### Crystals of space group R3, with computed Young's modulus, bulk modulus and elastic constant C44

The table below lists the Young's modulus, bulk modulus and elastic constant C44 of 15 crystals of space group R3, as calculated with MACE-MPA-0 in MACE 0.3.16. It should be kept in mind that the mean atomic mass depends only on the formula and is not a computed result.

```
crystal         mean atomic mass (u)  Young's modulus (GPa)  bulk modulus (GPa)  C44 (GPa)
TiCr3Si4                       39.52                  217.7                 181         86
Zn2GePbO6                      50.66                  171.5                 164         58
YScGa2O6                       36.93                  175.3                 162         59
Ni2PtTeO6                      53.61                  136.0                 153         58
SrAl2SnO6                      35.63                  204.6                 153         61
Mg2Zn2GeSn3O12                 40.01                  161.6                 151         45
Al2GeSnO6                      34.13                  174.6                 146         57
LaRu2SbO6                      55.88                   96.5                 135         43
YAlGaBiO6                      49.06                  180.6                 134         65
In4Ni3Pt                      103.80                   73.5                 105         33
LiAgBi2O6                      62.88                   80.4                  86         32
Mg2CdHg3O6                     71.57                   51.0                  84         12
LiCuBi2S6                      68.08                   36.0                  57         12
Zn5CdSe4S2                     68.28                   63.3                  56         21
Na3NbH6O7                      16.47                   48.6                  38         20
```

On the whole, a higher bulk modulus is accompanied by a higher elastic constant C44, though some exceptions occur. The trend does not hold for Zn2GePbO6 and YAlGaBiO6: although Zn2GePbO6 has the higher bulk modulus of the two (164 GPa against 134 GPa), its elastic constant C44 of 58 GPa is lower than the 65 GPa of YAlGaBiO6.

Another case of this kind is found when Mg2CdHg3O6 is compared with Zn5CdSe4S2. The higher bulk modulus belongs to Mg2CdHg3O6 (84 GPa versus 56 GPa), but an elastic constant C44 of 12 GPa is obtained for it, which is lower than the 21 GPa of Zn5CdSe4S2. Of the crystals listed, TiCr3Si4 has the highest bulk modulus (181 GPa), while Na3NbH6O7 has the lowest bulk modulus (38 GPa). Averaged over the 3 crystals that contain germanium, the bulk modulus comes to 154 GPa, against 112 GPa for the crystals that do not.